For 15 crystals that contain bromine, formation energy, shear modulus and transverse speed of sound were computed at the MACE-MPA-0+D3(BJ) level using MACE and are summarized in the table.

```
crystal       structure  formation energy (eV/atom)  shear modulus (GPa)  transverse speed of sound (km/s)
Cs2Pb2BrCl5      I4/mmm                      -1.696                10.40                              1.58
Cs2ScCoBr6        P-3m1                      -1.699                 7.27                              1.28
Cs2Sn2I3Br3        Pmmm                      -1.382                 9.25                              1.46
LiBrO3              R3m                      -0.792                 8.00                              1.72
K2PtI3Br           Amm2                      -1.200                 7.32                              1.28
Y2BiSb3Br2O8       I4mm                      -2.258                47.43                              2.67
Hf2AsBrO2          P2_1                      -2.262                42.77                              2.14
BaBrClO6             Cc                      -1.049                12.11                              1.83
K2PtIBr3           Amm2                      -1.303                 7.25                              1.30
CsRbSnBr6         F-43m                      -1.561                 6.78                              1.25
Cs2Pb2Br3Cl3       Fmmm                      -1.639                 9.59                              1.49
CdBiBrO2         P2_1/m                      -1.361                18.67                              1.61
YBiSbBrO4        I4/mmm                      -2.276                44.32                              2.51
Y2Bi3SbBr2O8       I4mm                      -2.272                39.83                              2.31
Ac4BrCl3O4         I4mm                      -3.341                31.64                              2.03
```

The highest shear modulus is found for Y2BiSb3Br2O8, the lowest shear modulus for CsRbSnBr6. Crystals with a higher transverse speed of sound tend to have a higher shear modulus. Compared with Cs2Pb2BrCl5, LiBrO3 has a higher transverse speed of sound (1.72 km/s against 1.58 km/s), while its shear modulus is lower (8.00 GPa against 10.40 GPa). Mean shear modulus: 43.86 GPa for the 3 crystals that contain yttrium, 14.25 GPa for the rest.